This table reports calculated volume per atom, formation energy and density for 9 crystals of space group Pmmm that contain gold. The calculations used PBE in SIESTA 5.4.2. Volumes from PBE are typically somewhat larger than measured ones, so the densities are slightly too low. It should be kept in mind that such calculations do not show whether every crystal listed can be made. Some have so far been described only on paper.

```
crystal     volume per atom (Å³)  formation energy (eV/atom)  density (g/cm³)
Fe4Co2AgAu                 13.42                        0.16            9.992
Fe2CoAu                    13.48                        0.09           11.319
Zn4Cu2AuPt                 14.18                       -0.26           11.425
FeNiAuPt                   14.33                       -0.01           14.677
Zn4AuPd2Pt                 14.84                       -0.51           12.121
Zn4Ag2AuPt                 15.74                       -0.23           11.464
InNiAu2                    16.87                        0.00           13.962
InAu2Pd                    18.02                       -0.28           14.170
BaLaAu10                   22.22                       -0.31           13.986
```

BaLaAu10 has the largest volume per atom in the table (22.22 Å³), and Fe4Co2AgAu the smallest volume per atom (13.42 Å³). The data show a tendency for the volume per atom to be larger in crystals whose density is higher. The tendency does not hold for FeNiAuPt relative to InNiAu2: with 14.677 g/cm³ against 13.962 g/cm³, FeNiAuPt has the higher density, but its volume per atom of 14.33 Å³ is smaller than that of InNiAu2, 16.87 Å³. The relation used throughout is that density equals the mean atomic mass over the volume per atom, where u and Å³ are converted to g/cm³ by the factor 1.6605.